The following table covers 9 crystals of space group Pna2_1. The minimum optical phonon frequency and lattice parameter c given there were calculated in UPET with PET-OMat-S.

```
crystal,min. optical phonon at Γ (cm⁻¹),c (Å)
CdAs2,36.5,5.7087
GaCuO2,64.2,5.4626
MgGeAs2,51.3,6.8056
TiWC,102.5,4.8038
MgSiN2,212.9,5.0304
CdP2,56.8,5.2882
CdSb2,27.4,6.3276
MgSiAs2,58.0,6.6733
VWC,113.5,4.6344
```

The minimum optical phonon frequency ranges from 27.4 cm⁻¹ for CdSb2 to 212.9 cm⁻¹ for MgSiN2. There is a general tendency for the minimum optical phonon frequency to be lower where the lattice parameter c is larger. An exception can be seen in MgGeAs2, whose lattice parameter c (6.8056 Å) is larger than that of CdSb2 (6.3276 Å), while its minimum optical phonon frequency (51.3 cm⁻¹) is higher than that of CdSb2 (27.4 cm⁻¹). Taking separately the 3 crystals that contain cadmium, I find a mean minimum optical phonon frequency of 40.2 cm⁻¹, compared with 100.4 cm⁻¹ for the other crystals.